### Calculated outward shift of the neighbours, defect formation energy and gap between filled and empty levels of point defects in crystals that contain carbon

This table holds calculated values for 6 point defects in crystals that contain carbon. It gives their outward shift of the neighbours, defect formation energy and gap between filled and empty levels. PBEsol in GPAW was used.

```
crystal	crystal structure	defect	mean outward shift of neighbours (Å)	defect formation energy (eV)	gap between filled and empty levels (eV)
Sr2Li2TeC	Pmn2_1	Li vacancy (11-fold site), cell of 23 atoms	0.21	1.1	0.0
GeC	R3m	C vacancy (site 5 of 5), cell of 29 atoms	-0.08	3.2	0.0
Si8Ge7C	C2	Si vacancy (site 3 of 4), cell of 31 atoms	0.47	2.6	0.0
TiSiC2	P6_3mc	C vacancy (next to 3 Si and 1 Ti), cell of 31 atoms	0.02	1.9	0.0
SnC	P6_3mc	Sn-on-C antisite (site 1 of 3), cell of 36 atoms	0.38	3.9	0.2
Si2SnC3	P3m1	C-on-Si antisite (site 2 of 2), cell of 54 atoms	-0.22	4.6	0.6
```

The defect formation energy is highest for the C-on-Si antisite in Si2SnC3 (4.6 eV) and lowest for the Li vacancy in Sr2Li2TeC (1.1 eV). Crystals with a higher defect formation energy mostly have a larger gap between filled and empty levels.

We treat neutral defects only. The energies assume exchange of atoms with the pure elements.